The minimum direct gaps of crystals that contain selenium

Calculations with LDA in PySCF provide the minimum direct gaps of the 7 crystals that contain selenium gathered in the table below. Before these calculations were made, the structures had been relaxed with a different method, rev-vdW-DF2. The mean atomic mass in the table is not a result of the calculations but follows directly from the chemical formula.

| crystal | structure | minimum direct gap (eV) | mean atomic mass (u) |
|---|---|---|---|
| W4Te7Se | P3m1 | 0.7 | 142.29 |
| Mo4Se7S | Pm | 1.1 | 80.72 |
| WMo3Te5Se3 | P3m1 | 0.8 | 112.22 |
| SnPb3Te2Se2 | Pm | 0.2 | 144.18 |
| MoTeSe | P6_3mc | 1.2 | 100.84 |
| W2TeSe3 | Pmn2_1 | 1.0 | 122.03 |
| WMo3Se8 | Pmm2 | 1.1 | 91.95 |

Of the crystals listed, MoTeSe has the largest minimum direct gap, 1.2 eV, and SnPb3Te2Se2 the smallest, at 0.2 eV. Comparing the minimum direct gap with the mean atomic mass, one finds that a larger minimum direct gap goes with a lower mean atomic mass in most of the table.

The tendency does not hold everywhere. Compared with Mo4Se7S, MoTeSe has the larger minimum direct gap (1.2 eV against 1.1 eV) but a mean atomic mass that is higher, 100.84 u against 80.72 u. The 4 crystals that contain molybdenum have a mean minimum direct gap of 1.1 eV, whereas the others average 0.6 eV.